Calculated band gaps of crystals of space group C2/c that contain oxygen

The following entries cover 13 crystals of space group C2/c that contain oxygen. Their band gaps are calculated values, obtained with HSE06@PBE in GPAW. Structural relaxation had been carried out earlier with PBEsol. The column of mean atomic mass is fixed by the formula of each crystal and is not a computed result.

| crystal | mean atomic mass (u) | band gap (eV) |
|---|---|---|
| Au2GeO2 | 99.71 | 1.6 |
| Ag2GeO2 | 64.07 | 2.0 |
| LiInW2O8 | 51.45 | 4.9 |
| PdSeO4 | 41.56 | 3.1 |
| Ca2TeO5 | 35.97 | 4.3 |
| ZnCdSi2O6 | 33.00 | 4.6 |
| MgGeO3 | 28.99 | 4.5 |
| Ga2Si2O7 | 27.96 | 5.8 |
| SiGeO4 | 27.45 | 6.1 |
| CaZnSi2O6 | 25.76 | 6.2 |
| SrC2N2O2 | 24.52 | 6.7 |
| NaGaSi2O6 | 24.49 | 6.3 |
| Al2Si2O7 | 20.19 | 7.1 |

There is a general tendency for the band gap to be smaller in crystals with a higher mean atomic mass. Compared with Ca2TeO5, LiInW2O8 has the higher mean atomic mass (51.45 u against 35.97 u) and yet the larger band gap (4.9 eV against 4.3 eV). Averaged over the 6 crystals that contain silicon, the band gap is 6.0 eV. The remaining crystals average 3.9 eV. Of the crystals listed, Al2Si2O7 has the largest band gap, at 7.1 eV, and Au2GeO2 the smallest, at 1.6 eV.